Below are the calculated band gap, mean nearest-neighbour distance and density of 13 crystals that contain oxygen. The calculations used PBEsol as implemented in VASP. The mean atomic mass in the table comes from the formula of each crystal rather than from the calculations.

| crystal | structure | band gap (eV) | mean nearest-neighbour distance (Å) | density (g/cm³) | mean atomic mass (u) |
|---|---|---|---|---|---|
| Zn4Si2GeSnO12 | R3 | 2.6 | 1.891 | 5.897 | 35.05 |
| ZrTiZn2O6 | C2/m | 2.3 | 1.937 | 4.900 | 36.58 |
| LaTa2TlO7 | P4/mmm | 2.1 | 2.105 | 8.184 | 74.29 |
| Sc2TiN2O2 | P-6m2 | 0.4 | 2.065 | 4.036 | 28.26 |
| Os2Sb2O7 | Fd-3m | 0.2 | 2.046 | 9.337 | 66.91 |
| Ti3O5 | C2/m | 0.0 | 1.938 | 4.356 | 27.95 |
| RbScRu2O6 | I-42m | 0.0 | 2.044 | 6.209 | 42.86 |
| CuO | wurtzite | 0.0 | 1.897 | 5.997 | 39.77 |
| CaLa2Cu2O6 | I4/mmm | 0.0 | 2.098 | 6.518 | 49.18 |
| EuSnCl2O2 | P4mm | 0.0 | 2.463 | 6.044 | 62.26 |
| BaIrO3 | cubic perovskite | 0.0 | 2.172 | 9.706 | 75.51 |
| WSi2GeO8 | C2/m | 0.0 | 1.825 | 6.623 | 36.72 |
| Sr2NbRuO6 | P4/mcc | 0.0 | 2.104 | 6.230 | 46.52 |

Crystals with a higher density tend to have a higher mean atomic mass as well, though not in every case. A departure from this pattern is seen for WSi2GeO8 and EuSnCl2O2. Their densities are 6.623 g/cm³ and 6.044 g/cm³, so WSi2GeO8 has the higher density, but the mean atomic masses are 36.72 u and 62.26 u, so the mean atomic mass of WSi2GeO8 is lower. EuSnCl2O2 is less dense than WSi2GeO8 even though its atoms are heavier on average. The reason is that the volume per atom of EuSnCl2O2 is 17.11 Å³, compared with 9.21 Å³ for WSi2GeO8, and in the ratio that defines density this larger volume wins out. The mean density is 4.431 g/cm³ for the 3 crystals that contain titanium and 7.074 g/cm³ for all other entries. As is common for PBEsol, the calculated band gaps are usually below the measured values.